# Table of density, density of states near the Fermi level, Fermi velocity and lattice parameter a: crystals of space group Pm-3m

We calculated density, density of states near the Fermi level, Fermi velocity and lattice parameter a for 6 crystals of space group Pm-3m with PBEsol, running SIESTA. The values follow.

| crystal | density (g/cm³) | DOS within 0.2 eV of the Fermi level (states/eV per atom) | mean Fermi velocity (×10⁵ m/s) | a (Å) |
|---|---|---|---|---|
| S | 3.2 | 0.45 | 14.93 | 2.5555 |
| Se | 5.9 | 0.52 | 15.53 | 2.8303 |
| In | 6.9 | 0.53 | 13.68 | 3.0229 |
| Sb | 6.9 | 0.47 | 16.21 | 3.0826 |
| Te | 6.7 | 0.57 | 15.56 | 3.1713 |
| Bi | 10.3 | 0.54 | 17.36 | 3.2302 |

The Fermi velocity is highest for Bi and lowest for In. A larger lattice parameter a tends to go with a higher Fermi velocity, though not without exceptions. The tendency fails for In and S: lattice parameter a 3.0229 Å against 2.5555 Å, Fermi velocity 13.68 ×10⁵ m/s against 14.93 ×10⁵ m/s. The crystal with the larger lattice parameter a, In, has the lower Fermi velocity.